## Comparing crystals that contain oxygen by density and volume per atom

None of the numbers below were measured. The density and volume per atom of these 20 crystals that contain oxygen were calculated with PBE in the unnamed plane-wave code. The average atomic mass comes from the chemical formula rather than from the calculations.

| crystal | structure | density (g/cm³) | volume per atom (Å³) | mean atomic mass (u) |
|---|---|---|---|---|
| MgO | P6/mmm | 1.67 | 20.1 | 20.2 |
| CO2 | P4_32_12 | 3.12 | 7.8 | 14.7 |
| NiGe3O4 | I-4m2 | 3.15 | 22.5 | 42.6 |
| SiO2 | Pn-3m | 3.62 | 9.2 | 20.0 |
| Ga2O | Cmmm | 4.80 | 17.9 | 51.8 |
| As3O2 | Cmmm | 4.86 | 17.5 | 51.4 |
| ZnO | I4cm | 4.90 | 13.8 | 40.7 |
| Ga3O4 | R-3m | 5.02 | 12.9 | 39.0 |
| Ti4N3O | Pm-3m | 5.38 | 9.6 | 31.2 |
| CuO2 | fluorite | 5.51 | 9.6 | 31.8 |
| La4HfO | F-43m | 5.54 | 37.4 | 125.0 |
| Cu2BO3 | P-3m1 | 6.25 | 8.2 | 31.0 |
| NiO | Cm | 6.46 | 9.6 | 37.3 |
| Pb4O | Pm-3m | 6.55 | 42.9 | 169.0 |
| Cu5SnO2 | P4/mmm | 6.56 | 14.8 | 58.6 |
| ZnCd2O3 | P-3m1 | 7.57 | 12.4 | 56.4 |
| SrTaO2 | P4/nmm | 8.01 | 15.6 | 75.1 |
| NaTaO | P4/mmm | 8.44 | 14.4 | 73.3 |
| BaBi2O3 | P6/mmm | 8.59 | 19.4 | 100.5 |
| Cd2HgO3 | P-3m1 | 9.35 | 14.0 | 78.9 |

Here density and mean atomic mass go hand in hand. Where the density is higher, the mean atomic mass is usually higher too. Cu2BO3 and Ga2O go against this trend. Cu2BO3 has the higher density (6.25 g/cm³ against 4.80 g/cm³), yet its mean atomic mass is lower, at 31.0 u against 51.8 u.

At first glance Ga2O should be the denser crystal, since its atoms are heavier than those of Cu2BO3. But each atom also has more space, 17.9 Å³ compared with 8.2 Å³. Because density is mean atomic mass over volume per atom, that larger volume is what puts Ga2O behind. Although the density of Pb4O (6.55 g/cm³) is close to that of Cu5SnO2 (6.56 g/cm³), the two differ clearly in mean atomic mass: 169.0 u for Pb4O, 58.6 u for Cu5SnO2. Cd2HgO3 has the highest density in the table, at 9.35 g/cm³, and MgO the lowest, at 1.67 g/cm³.